### Crystals of space group P4/mmm that contain nitrogen compared by density of states near the Fermi level, density and Fermi velocity

For 6 crystals of space group P4/mmm that contain nitrogen, the density of states near the Fermi level, density and Fermi velocity below were calculated with LDA in SIESTA.

\begin{tabular}{lrrr}
\hline
crystal & DOS within 0.2 eV of the Fermi level (states/eV per atom) & density (g/cm³) & mean Fermi velocity (×10⁵ m/s) \\
\hline
TiCrN2 & 0.53 & 6.1 & 4.1 \\
V2CN & 0.61 & 6.3 & 4.8 \\
ZrTiN2 & 0.39 & 6.6 & 7.7 \\
TiNbN2 & 0.45 & 7.1 & 8.1 \\
Zr2CN & 0.25 & 7.2 & 8.1 \\
ZrHfN2 & 0.29 & 10.8 & 10.9 \\
\hline
\end{tabular}

- ZrHfN2 has the highest density in the table, 10.8 g/cm³. TiCrN2 has the lowest density, 6.1 g/cm³.
- Where the density is higher, the Fermi velocity tends to be higher as well.
- Split the table: 3 crystals contain zirconium, with a mean density of 8.2 g/cm³. The others average 6.5 g/cm³.